Elastic constant C12, density and elastic constant C11 of crystals with the bcc structure: calculated values

The following table presents the elastic constant C12, density and elastic constant C11 of 6 crystals with the bcc structure, as calculated with MS2 using VASP 6.6.1.

| crystal | C12 (GPa) | density (g/cm³) | C11 (GPa) |
|---|---|---|---|
| Na | 14.40 | 0.995 | 6.8 |
| V | 176.13 | 6.436 | 296.9 |
| Nb | 147.84 | 8.544 | 252.8 |
| Mo | 168.20 | 10.227 | 497.1 |
| Au | 178.75 | 19.281 | 169.7 |
| W | 214.77 | 19.399 | 555.2 |

The table shows a tendency for the density to increase along with the elastic constant C12, such that crystals with a higher elastic constant C12 mostly have a higher density. A counterexample is provided by V and Nb. With an elastic constant C12 of 176.13 GPa, V exceeds the 147.84 GPa of Nb in this respect, yet its density is lower: 6.436 g/cm³, as opposed to 8.544 g/cm³ for Nb.